## Results for crystals of space group P3m1: formation energy, effective electron mass and band gap

For 10 crystals of space group P3m1, the formation energy, effective electron mass and band gap were calculated with PBE in Quantum ESPRESSO. The values are collected in the following table.

```
crystal     formation energy (eV/atom)  electron mass (mₑ)  band gap (eV)
La5ScO9                          −3.34                1.75          3.279
YAl3B2N6                         −0.83                1.57          2.269
TiSi3C4                          −0.18                0.98          1.029
CsLiSO                           −0.95                0.66          0.941
LaLuSO2                          −2.76                0.53          2.679
HfSi7C8                          −0.18                0.51          1.010
Al3InB2N6                        −0.65                0.50          0.986
Y2Al3BN6                         −0.94                0.25          1.197
NaLiSe2                          −0.83                0.21          0.310
Al2GaIn3N6                       −0.39                0.09          0.353
```

The largest band gap in the table belongs to La5ScO9 (3.279 eV), the smallest to NaLiSe2 (0.310 eV). The band gap and the effective electron mass tend to rise together: where the band gap is larger, the effective electron mass is mostly larger too. The comparison of Y2Al3BN6 with CsLiSO departs from the trend: the band gap is 1.197 eV for Y2Al3BN6 and 0.941 eV for CsLiSO, but the effective electron mass is 0.25 mₑ and 0.66 mₑ, so Y2Al3BN6 has the smaller value. Of the crystals in the table, 3 contain oxygen. Their mean band gap is 2.300 eV, against 1.022 eV for the others.